Calculated density, volume per atom and minimum direct gap of crystals that contain fluorine

Using SIESTA at the PBEsol+D3(BJ) level, we calculated the density, volume per atom and minimum direct gap of 8 crystals that contain fluorine. The table summarizes the results.

```
crystal     structure  density (g/cm³)  volume per atom (Å³)  minimum direct gap (eV)
KF          rock salt             2.70                  17.8                     6.39
Cs2AgBiF6       Fm-3m             5.89                  19.6                     3.30
Cs2CuBiF6       Fm-3m             6.16                  17.6                     1.49
LuF3            P-3m1             7.10                  13.6                     6.92
CaBiS2F        P4/nmm             5.36                  20.6                     0.78
PF5          P6_3/mmc             2.90                  12.0                     7.09
H6CNF             R3m             1.18                   8.0                     6.77
Ba2Na2H3F3      P-4m2             4.42                  14.3                     3.50
```

Among these crystals, the volume per atom of CaBiS2F is largest, at 20.6 Å³. That of H6CNF is smallest, at 8.0 Å³. A larger volume per atom mostly goes with a smaller minimum direct gap.

The trend does not hold for KF and Cs2CuBiF6. Although the volume per atom of KF is larger (17.8 Å³ versus 17.6 Å³), its minimum direct gap, 6.39 eV, is larger than that of Cs2CuBiF6, 1.49 eV. A nearly equal volume per atom does not imply a similar minimum direct gap: KF and Cs2CuBiF6 show 17.8 Å³ and 17.6 Å³, but 6.39 eV and 1.49 eV.